The mean nearest-neighbour distance and surface energy of 12 films that contain zirconium were calculated with PET-OMat-S. The program was UPET. The results are in the table.

| crystal | crystal structure | film | mean nearest-neighbour distance (Å) | surface energy (J/m²) |
|---|---|---|---|---|
| Zr2Hf3(001) | C2/m | 14.5 Å | 3.077 | 1.837 |
| ZrGe(001) | rock salt | 5.4 Å | 2.769 | 0.961 |
| Zr2WSi2(100) | P4/mbm | 6.7 Å | 2.576 | 2.376 |
| Zr2Fe(101) | I4/mcm | 6.3 Å | 2.541 | 1.641 |
| ZrNiGe2(100) | Pmn2_1 | 7.9 Å | 2.495 | 1.206 |
| Zr2AlN(10-10) | P6_3/mmc | 8.4 Å | 2.370 | 1.889 |
| ZrFe2Si2(100) | I4/mmm | 5.7 Å | 2.370 | 2.493 |
| ZrCo2Si2(100) | I4/mmm | 3.7 Å | 2.317 | 2.265 |
| ZrNbCN(110) | P4/mmm | 6.7 Å | 2.217 | 1.211 |
| ZrHf4N5(010) | Immm | 9.1 Å | 2.198 | 1.117 |
| MgZrN2(11-20) | R-3m | 9.7 Å | 2.109 | 2.269 |
| ZrO2(010) | P2_1/c | 7.9 Å | 2.034 | 2.189 |

The surface energy and the mean nearest-neighbour distance show no clear relation in this table. Of all the crystals, Zr2Hf3(001) has the largest mean nearest-neighbour distance. It is 3.077 Å. At the other end stands ZrO2(010), with 2.034 Å.